Here are 8 boron-doped crystals, and for each one we've got the change in volume per atom and distance to the site's neighbours, computed with PBE using VASP.

```json
[
  {"crystal": "ZnSiN2", "crystal structure": "Pna2_1", "defect": "B-doped, cell of 32 atoms", "change in volume (%)": -2.2, "mean distance to neighbours (Å)": 1.6120},
  {"crystal": "Si3GeSn2N8", "crystal structure": "Imm2", "defect": "B-doped, cell of 28 atoms", "change in volume (%)": 0.4, "mean distance to neighbours (Å)": 1.8724},
  {"crystal": "ZrHfSi2O8", "crystal structure": "I-4m2", "defect": "B-doped, cell of 48 atoms", "change in volume (%)": -1.2, "mean distance to neighbours (Å)": 1.4958},
  {"crystal": "Si", "crystal structure": "Ia-3", "defect": "B-doped, cell of 32 atoms", "change in volume (%)": -3.0, "mean distance to neighbours (Å)": 2.0668},
  {"crystal": "Si2N2O", "crystal structure": "Cmc2_1", "defect": "B-doped, cell of 30 atoms", "change in volume (%)": -2.5, "mean distance to neighbours (Å)": 1.5635},
  {"crystal": "Si3Ge5Sn2", "crystal structure": "R3m", "defect": "B-doped, cell of 30 atoms", "change in volume (%)": -3.2, "mean distance to neighbours (Å)": 2.1911},
  {"crystal": "Si2GeN4", "crystal structure": "I-42d", "defect": "B-doped, cell of 28 atoms", "change in volume (%)": -3.9, "mean distance to neighbours (Å)": 1.6231},
  {"crystal": "Si3SnC4", "crystal structure": "P3m1", "defect": "B-doped, cell of 32 atoms", "change in volume (%)": 0.7, "mean distance to neighbours (Å)": 2.0655}
]
```

Of all the crystals listed, B-doped Si3Ge5Sn2 comes out with the largest distance to the site's neighbours, 2.1911 Å, while B-doped ZrHfSi2O8 has the smallest, 1.4958 Å. Sorting by change in volume per atom doesn't put distance to the site's neighbours in any recognisable order here. The 3 crystals that contain tin have a mean distance to the site's neighbours of 2.0430 Å, the rest 1.6722 Å.